This table presents the volume per atom and Drude plasma energy of 13 crystals that contain cobalt. The values were computed with PBEsol using VASP.

```
crystal             volume per atom (Å³)  Drude plasma energy (eV)
TiAlCoIr (Pmmm)                    13.16                      3.61
TiCoIr2 (P4mm)                     13.52                      4.16
CoSn2 (I4/mcm)                     17.74                      4.53
Co2AgIr (Pmm2)                     13.19                      4.65
CoCu2Mo (P4mm)                     12.06                      4.94
TiCo (CsCl type)                   12.62                      5.51
AlCo (R-3m)                        11.95                      5.66
FeCo2Ni (P2/m)                     10.58                      6.05
FeCoPd2 (P2/m)                     12.99                      6.16
CoRh (P4/nmm)                      12.04                      6.28
TaCo2Mo (Cmmm)                     13.05                      6.34
Co3Pd (P4/mmm)                     11.54                      6.52
Co3Pd (Cu3Au type)                 11.57                      6.67
```

A higher Drude plasma energy is usually accompanied by a smaller volume per atom in this table. An exception is TaCo2Mo compared with AlCo. Its Drude plasma energy is higher: 6.34 eV versus 5.66 eV. Its volume per atom is larger: 13.05 Å³ versus 11.95 Å³. For the 3 crystals that contain iridium, the Drude plasma energy averages 4.14 eV. The other crystals have a mean value of 5.87 eV. Among the crystals in the table, Co3Pd (Cu3Au type) has the highest Drude plasma energy, at 6.67 eV, while TiAlCoIr has the lowest, at 3.61 eV.